Calculations with PBEsol in VASP gave the longitudinal speed of sound, elastic constant C44 and shear modulus of 19 crystals that contain phosphorus, which the table reports.

\begin{tabular}{lrrrr}
\hline
crystal & structure & longitudinal speed of sound (km/s) & C44 (GPa) & shear modulus (GPa) \\
\hline
Ta4NbP5 & P-6m2 & 6.09 & 211.6 & 129.6 \\
TiTaMoP3 & P3m1 & 6.64 & 189.1 & 113.3 \\
WP & I4\_1md & 5.85 & 115.0 & 123.4 \\
Ga2BP3 & I-4m2 & 7.03 & 81.4 & 68.2 \\
PdP2 & Pa-3 & 6.88 & 72.3 & 94.0 \\
AlGa4P5 & I-4m2 & 6.37 & 65.5 & 51.5 \\
SrFe2P2 & I4/mmm & 5.80 & 62.1 & 64.6 \\
Al4As3P & P-43m & 6.20 & 53.2 & 40.9 \\
Ga3SbP2 & I-4m2 & 5.16 & 51.1 & 42.6 \\
In2PN & P-4m2 & 4.93 & 43.9 & 35.5 \\
AlGa3SbP3 & R3m & 5.60 & 38.7 & 43.7 \\
In4BiP3 & I-42m & 4.01 & 34.2 & 25.9 \\
SrPH & R3m & 4.74 & 33.3 & 24.9 \\
AlIn4As2P3 & R3m & 4.74 & 27.3 & 31.5 \\
InP & wurtzite & 4.79 & 26.4 & 31.9 \\
ZnAgPS4 & I-4 & 4.18 & 24.1 & 17.7 \\
InCdPS & R3m & 4.50 & 21.3 & 25.0 \\
In2SbP & P3m1 & 3.92 & 19.3 & 23.1 \\
GaInSbP & P4mm & 3.39 & 10.1 & 13.4 \\
\hline
\end{tabular}

Across the table, the longitudinal speed of sound mostly increases with the elastic constant C44. The tendency does not hold for Ta4NbP5 compared with PdP2. Although the elastic constant C44 of Ta4NbP5 is higher, at 211.6 GPa against 72.3 GPa, its longitudinal speed of sound of 6.09 km/s is lower than the 6.88 km/s of PdP2. For the 7 crystals that contain indium, the mean longitudinal speed of sound is 4.33 km/s. The remaining entries average 5.88 km/s.